## Calculated minimum direct gap, density and volume per atom for crystals that contain copper

The table below lists minimum direct gap, density and volume per atom for 8 crystals that contain copper. These are calculated values, obtained with LDA using the unnamed plane-wave code.

```
crystal            minimum direct gap (eV)  density (g/cm³)  volume per atom (Å³)
InCuPI (R3m)                         0.510             5.50                25.370
LaCuO2 (R-3m)                        2.354             5.65                17.213
Cu2BrCl (R-3m)                       0.217             6.21                16.205
InCuO2 (P6_3/mmc)                    0.844             6.62                13.199
Cu2O (Pn-3m)                         0.707             6.57                12.055
Ga3InCu4O8 (C2/m)                    0.974             6.55                11.188
NaTaNbCuO6 (R3)                      0.889             6.91                10.961
GaCuO2 (R-3m)                        1.913             6.52                10.527
```

The density and the volume per atom broadly run in opposite directions here. A higher density usually means a smaller volume per atom, though not in every case. InCuO2 goes against this. Its density is higher than that of GaCuO2 (6.62 g/cm³ against 6.52 g/cm³), yet its volume per atom is larger (13.199 Å³ against 10.527 Å³). At the top end of the volume per atom column sits InCuPI with 25.370 Å³. At the bottom end sits GaCuO2 with 10.527 Å³.